## Exercise: minimum direct gap, volume per atom and effective hole mass across crystals that contain arsenic

In this exercise we work with 12 crystals that contain arsenic, whose minimum direct gap, volume per atom and effective hole mass were computed at the MS2 level in VASP 6.6.1.

<table>
<tr><th>crystal</th><th>structure</th><th>minimum direct gap (eV)</th><th>volume per atom (Å³)</th><th>hole mass (mₑ)</th></tr>
<tr><td>Al2BSb2As</td><td>P3m1</td><td>0.42</td><td>23.40</td><td>0.241</td></tr>
<tr><td>Al2GaSb2As</td><td>P3m1</td><td>0.83</td><td>26.82</td><td>0.165</td></tr>
<tr><td>Al3Ga2Sb4As</td><td>Imm2</td><td>0.87</td><td>27.68</td><td>0.169</td></tr>
<tr><td>Sn3As4</td><td>P-43m</td><td>0.87</td><td>27.28</td><td>0.374</td></tr>
<tr><td>AlGaSbAs</td><td>R3m</td><td>0.88</td><td>25.70</td><td>0.151</td></tr>
<tr><td>AlGaAsP</td><td>R3m</td><td>1.70</td><td>21.49</td><td>0.267</td></tr>
<tr><td>Al3Ga2AsP4</td><td>Imm2</td><td>1.92</td><td>20.78</td><td>0.309</td></tr>
<tr><td>Al2AsP</td><td>R3m</td><td>2.59</td><td>21.62</td><td>0.327</td></tr>
<tr><td>B6As</td><td>R-3m</td><td>3.23</td><td>9.16</td><td>0.579</td></tr>
<tr><td>KAs4IO6</td><td>P6/mmm</td><td>3.28</td><td>18.79</td><td>0.921</td></tr>
<tr><td>KAs4BrO6</td><td>P6/mmm</td><td>3.58</td><td>18.24</td><td>1.107</td></tr>
<tr><td>KAs4ClO6</td><td>P6/mmm</td><td>3.75</td><td>18.01</td><td>1.376</td></tr>
</table>

At the top of the range stands KAs4ClO6, with a minimum direct gap of 3.75 eV. At the bottom stands Al2BSb2As, with 0.42 eV. Next, set minimum direct gap against volume per atom. On the whole, the crystals with a larger minimum direct gap are those with a smaller volume per atom. Against the tendency, Al3Ga2Sb4As combines a larger minimum direct gap than Al2BSb2As (0.87 eV against 0.42 eV) with a volume per atom that is larger (27.68 Å³ against 23.40 Å³). For B6As the minimum direct gap is 3.23 eV, for KAs4IO6 it is 3.28 eV, nearly equal. Their volume per atom, however, is 9.16 Å³ and 18.79 Å³ respectively. Going down a group for a single element gives the series KAs4ClO6 3.75 eV, KAs4BrO6 3.58 eV, KAs4IO6 3.28 eV, along which the minimum direct gap decreases at every step. If only the 3 crystals that contain potassium are taken, the mean minimum direct gap is 3.54 eV. Without them it is 1.48 eV.